For 9 crystals of space group R3m, the elastic constant C44, elastic constant C13 and bulk modulus were computed with PET-MAD-S 1.6, using UPET. The results are given in the table. Keep in mind that these calculations say nothing about whether each crystal can be made. Some of them are known only from calculations.

```
crystal     C44 (GPa)  C13 (GPa)  bulk modulus (GPa)
Hf2Nb2VC5      191.72        142                 246
Ge2SnN4        118.46         94                 212
B4SbAs2P       101.33         40                 134
TiNbGeC         81.51        100                 145
VMoC2           46.29        188                 212
GaInSbN         20.44         45                  69
Zn3Cd5SeS7      16.70         43                  62
Li4MgHg2Ge      13.48         16                  40
Tl3S3N           3.54          9                  21
```

The bulk modulus is highest for Hf2Nb2VC5 (246 GPa) and lowest for Tl3S3N (21 GPa). Crystals with a higher bulk modulus mostly have a higher elastic constant C44 as well, though this is a tendency and not a strict rule. Compare VMoC2 with B4SbAs2P. Although VMoC2 has the higher bulk modulus (212 GPa versus 134 GPa), its elastic constant C44 of 46.29 GPa is lower than the 101.33 GPa of B4SbAs2P. The mean bulk modulus is 201 GPa for the 3 crystals that contain carbon and 90 GPa for all others.